# Computed density, Poisson's ratio and shear modulus of crystals that contain indium

The following 11 crystals that contain indium were calculated with PET-MAD-S 1.6 in UPET 0.3.1, and the table reports their density, Poisson's ratio and shear modulus.

```
crystal           density (g/cm³)  Poisson's ratio  shear modulus (GPa)
Mg10InTl (C2)               3.429           0.3036                 18.2
InCuAgAu (P3m1)            11.452           0.4019                 19.9
AlInBi2 (P-4m2)             6.602           0.2809                 21.1
AlIn3Sb3As (R3m)            5.307           0.2990                 22.2
GaIn2AuP4 (Pmm2)            5.575           0.3640                 22.4
In2SbP (Cm)                 5.299           0.2949                 25.0
CaLiInF6 (P-31c)            3.845           0.3019                 28.3
Ga3In4As7 (C2)              5.459           0.2697                 31.4
Ga2InAs3 (I-4m2)            5.381           0.2568                 34.6
GaInP2 (Cm)                 4.483           0.2640                 39.8
YSc4InN6 (Cmmm)             5.323           0.1990                136.5
```

A higher Poisson's ratio usually goes with a lower shear modulus in this table. A case that does not fit is the comparison of CaLiInF6 (Poisson's ratio 0.3019, shear modulus 28.3 GPa) with AlInBi2 (Poisson's ratio 0.2809, shear modulus 21.1 GPa), where the higher Poisson's ratio is accompanied by a higher shear modulus. The highest Poisson's ratio in the table belongs to InCuAgAu (0.4019), and the lowest to YSc4InN6 (0.1990).